**Table of volume per atom and density for crystals of space group P6/mmm that contain oxygen**

Calculated volume per atom and density for 15 crystals of space group P6/mmm that contain oxygen. Method PBE, program VASP 6.6.1. Mean atomic mass: taken from the formula, not computed.

| crystal | volume per atom (Å³) | density (g/cm³) | mean atomic mass (u) |
|---|---|---|---|
| Sn4Bi2O | 30.9 | 6.98 | 129.83 |
| Bi3O | 28.3 | 9.42 | 160.73 |
| PbSb2O | 26.5 | 7.30 | 116.68 |
| La3O | 26.5 | 6.78 | 108.18 |
| Sn2TeO2 | 22.8 | 5.78 | 79.40 |
| Al2W2O | 19.5 | 7.46 | 87.53 |
| Ga2Ge3O | 19.3 | 5.37 | 62.22 |
| CdSn2O3 | 16.4 | 6.70 | 66.30 |
| GeSn2O3 | 16.0 | 6.20 | 59.67 |
| Li3Ta2O | 15.3 | 7.20 | 66.45 |
| Hf3NbO2 | 15.0 | 12.18 | 110.06 |
| ZrPbO4 | 12.1 | 8.28 | 60.40 |
| Be3CdO4 | 10.5 | 4.01 | 25.43 |
| Li2TiO2 | 9.8 | 3.19 | 18.75 |
| CO2 | 8.6 | 2.85 | 14.67 |

Range of volume per atom: from 8.6 Å³ for CO2 to 30.9 Å³ for Sn4Bi2O. Where the mean atomic mass is higher, the volume per atom is mostly larger too. Counterexample: mean atomic mass of Hf3NbO2 is higher than that of Ga2Ge3O (110.06 u, 62.22 u), yet the volume per atom of Hf3NbO2 is smaller (15.0 Å³, 19.3 Å³). The mean atomic mass of La3O (108.18 u) is close to that of Hf3NbO2 (110.06 u), but their volume per atom values are 26.5 Å³ and 15.0 Å³.